Calculated mean nearest-neighbour distance and band gap of films that contain potassium

For this report, the mean nearest-neighbour distance and band gap of 10 films that contain potassium were calculated with PBEsol using GPAW, and the results are collected in the following table.

```
crystal          crystal structure                   film  mean nearest-neighbour distance (Å)  band gap (eV)
KZnBi(100)                  P4/nmm                  4.7 Å                                2.939          0.000
KGa2In2(100)                I4/mmm                 11.5 Å                                2.846          0.000
KNa2Bi(10-10)                    –  9 Å, K at the surface                                3.067          0.000
K2Sn2AsP(10-10)                  –  7 Å, P at the surface                                2.801          0.425
KInTe2(101)                 I4/mcm                 11.1 Å                                2.936          1.206
KNaTe(001)                    Pnma                 13.9 Å                                3.166          1.868
KInS2(110)                   I-42d                  7.6 Å                                2.559          2.122
Rb2K3Cl5(010)                 C2/m                  5.3 Å                                3.155          4.299
KF(110)                  rock salt                  3.8 Å                                2.458          4.955
KCl(001)                 rock salt                 15.6 Å                                3.101          5.047
```

At 3.166 Å, the mean nearest-neighbour distance of KNaTe(001) is the largest in the table, whereas KF(110) has the smallest mean nearest-neighbour distance, with 2.458 Å. In this table, the mean nearest-neighbour distance and the band gap do not seem to be related in any clear way. Although the mean nearest-neighbour distance of KNaTe(001) (3.166 Å) is almost equal to that of Rb2K3Cl5(010) (3.155 Å), the two crystals differ clearly in band gap, with 1.868 eV and 4.299 eV.